**Platinum-doped crystals and their substitution energy, distance to the site's neighbours and change in volume per atom**

This table covers 17 platinum-doped crystals. For each, it gives the substitution energy, distance to the site's neighbours and change in volume per atom. We calculated them with PBEsol in the unnamed plane-wave code.

```
crystal	crystal structure	defect	substitution energy (eV)	mean distance to neighbours (Å)	change in volume (%)
Ge3N4	P6_3/m	Pt-doped, cell of 28 atoms	4.8	2.0060	-0.506
Nb3Au2	I4/mmm	Pt-doped, cell of 25 atoms	-0.6	2.9963	-0.348
In7Pd3	Im-3m	Pt-doped, cell of 40 atoms	-0.1	2.7881	0.055
TaPd3	I4/mmm	Pt-doped, cell of 36 atoms	-0.4	2.7679	0.100
AlPd	CsCl type	Pt-doped, cell of 32 atoms	-0.2	2.6366	0.107
Cu2ZnSnS4	I-42m	Pt-doped, cell of 32 atoms	2.0	2.3245	0.161
NiSi2	fluorite	Pt-doped, cell of 48 atoms	-1.2	2.5688	0.220
NbN	WC type	Pt-doped, cell of 36 atoms	4.7	2.3923	0.469
Hf2Cu	I4/mmm	Pt-doped, −0.8% biaxial strain in the (001) plane, cell of 27 atoms	-1.8	2.9105	0.476
MoP2	Cmc2_1	Pt-doped, cell of 36 atoms	2.2	2.5313	0.804
Ni3Cu3Sn2	Pmm2	Pt-doped, cell of 32 atoms	-0.6	2.6958	0.983
Ta2Si	I4/mcm	Pt-doped, cell of 24 atoms	0.5	2.6391	1.326
Ni2Ge	P6_3/mmc	Pt-doped, cell of 36 atoms	0.1	2.6489	1.400
FeNi3	I4/mmm	Pt-doped, cell of 32 atoms	-0.2	2.5284	1.649
FeCoNi	Imm2	Pt-doped, cell of 27 atoms	-0.2	2.5327	1.998
Ga5Ni	I4/mcm	Pt-doped, cell of 24 atoms	-0.7	2.6381	2.224
SiO2	P4_2/mnm	Pt-doped, cell of 48 atoms	7.6	1.9426	2.397
```

In this table, the substitution energy of Pt-doped SiO2 is the highest, at 7.6 eV. That of Pt-doped Hf2Cu is the lowest, at −1.8 eV. The distance to the site's neighbours tends to fall as the substitution energy rises. When the substitution energy is higher, the distance to the site's neighbours is mostly smaller. Pt-doped In7Pd3 and Pt-doped NiSi2 break the pattern. The substitution energy is −0.1 eV for Pt-doped In7Pd3 and −1.2 eV for Pt-doped NiSi2. The distance to the site's neighbours is 2.7881 Å for Pt-doped In7Pd3 and 2.5688 Å for Pt-doped NiSi2, so that of Pt-doped In7Pd3 is larger. Only neutral defects are considered. The energies are for atoms exchanged with the pure elements.